**Table of mean nearest-neighbour distances: crystals of space group Amm2**

The table lists mean nearest-neighbour distances for 11 crystals of space group Amm2, calculated with GFN1-xTB in tblite 0.8.0. The column of mean atomic mass follows directly from each formula.

```
crystal     mean nearest-neighbour distance (Å)  mean atomic mass (u)
Ga4AsP3                                  2.4472                 55.84
Al2Ga2AsP3                               2.4021                 45.16
RhRu7                                    2.6716                101.30
ZrSi3C4                                  1.9569                 27.94
Ga4SbAsP2                                2.4761                 67.19
Si5Sn3                                   2.4642                 62.07
Al2GaInP4                                2.4162                 45.30
SiC7                                     1.6018                 14.02
HfSi3C4                                  1.9531                 38.85
ZrTi7N4                                  2.0137                 40.19
In3TlAs3P                                2.6229                100.57
```

A larger mean nearest-neighbour distance tends to go with a higher mean atomic mass. Against this tendency, the mean nearest-neighbour distance of ZrSi3C4 exceeds that of HfSi3C4 (1.9569 Å against 1.9531 Å), while its mean atomic mass is lower: 27.94 u against 38.85 u.